For 7 crystals of space group P2_1/m that contain boron, the following table gives the volume per atom and lattice parameter c as calculated with PBE in VASP.

| crystal | volume per atom (Å³) | c (Å) |
|---|---|---|
| MnCoB2 | 8.04 | 5.319 |
| CoPtB2 | 9.46 | 5.784 |
| BSbO3 | 14.72 | 6.647 |
| CoPdB2 | 9.26 | 5.820 |
| FeCoB2 | 7.85 | 5.273 |
| CoNiB2 | 7.93 | 5.432 |
| LaBO3 | 13.11 | 6.429 |

On the whole, the lattice parameter c rises with the volume per atom, with some exceptions. Compared with CoNiB2, MnCoB2 has a larger volume per atom, 8.04 Å³ against 7.93 Å³, but a lattice parameter c that is smaller, 5.319 Å against 5.432 Å. In the series CoNiB2 5.432 Å, CoPdB2 5.820 Å, CoPtB2 5.784 Å, in which a single element descends its group, the lattice parameter c changes direction along the way.